The following table gives calculated density and volume per atom for 12 crystals of space group I4/mmm. The calculations used PBE and were carried out with the unnamed code. Unlike the other columns, the mean atomic mass is obtained from the formula alone.

| crystal | density (g/cm³) | mean atomic mass (u) | volume per atom (Å³) |
|---|---|---|---|
| RuW3 | 17.21 | 163 | 15.7 |
| LaPb2 | 9.54 | 184 | 32.1 |
| Ni3Cu2 | 8.94 | 61 | 11.3 |
| Ni | 8.85 | 59 | 11.0 |
| Zr4HfC3 | 7.53 | 72 | 16.0 |
| Zr4Ag | 6.38 | 95 | 24.6 |
| As3F | 6.12 | 61 | 16.5 |
| In3Sb2As | 5.82 | 110 | 31.5 |
| CaSn2Se3 | 5.17 | 86 | 27.6 |
| BaMg2B2 | 3.77 | 42 | 18.3 |
| GeCl3 | 3.00 | 45 | 24.8 |
| K3Sc | 1.27 | 41 | 53.1 |

Values of the density lie between 1.27 g/cm³, for K3Sc, and 17.21 g/cm³, for RuW3. In general, a higher density is accompanied by a higher mean atomic mass, with some exceptions. Ni3Cu2 and In3Sb2As run against the tendency: with a density of 8.94 g/cm³ against 5.82 g/cm³, Ni3Cu2 has the higher density, whereas its mean atomic mass, 61 u against 110 u, is lower. That In3Sb2As is less dense than Ni3Cu2 while having heavier atoms is explained by the space they occupy. Each atom of In3Sb2As takes up 31.5 Å³, against 11.3 Å³ in Ni3Cu2.